Computed values of estimated Vickers hardness, mean nearest-neighbour distance and Debye temperature for crystals of three elements

For 8 crystals of three elements, the table gives the estimated Vickers hardness, mean nearest-neighbour distance and Debye temperature as calculated with SevenNet-l3i5+D3(BJ) in SevenNet.

| crystal | structure | estimated Vickers hardness (GPa) | mean nearest-neighbour distance (Å) | elastic Debye temperature (K) |
|---|---|---|---|---|
| InAlSb2 | I-42d | 2.22 | 2.706 | 180.9 |
| GaIn5As6 | Cm | 3.35 | 2.586 | 222.2 |
| Ga2InAs3 | P6_3mc | 3.75 | 2.502 | 246.1 |
| Al2AsP | P-4m2 | 5.50 | 2.389 | 411.3 |
| Ge3Sn3N8 | Imm2 | 14.23 | 2.009 | 539.0 |
| Ga2InN3 | P6_3mc | 10.81 | 1.980 | 475.8 |
| Si3Sn3N8 | Imm2 | 15.09 | 1.911 | 612.4 |
| Al5GaN6 | P31m | 16.95 | 1.893 | 822.3 |

Each crystal holds the same place in the order by Debye temperature as in the order by estimated Vickers hardness. Among the crystals, 4 contain nitrogen. Their estimated Vickers hardnesses average 14.27 GPa, those of the others 3.71 GPa. Of the crystals in the table, Al5GaN6 has the highest estimated Vickers hardness, 16.95 GPa, and InAlSb2 the lowest estimated Vickers hardness, 2.22 GPa.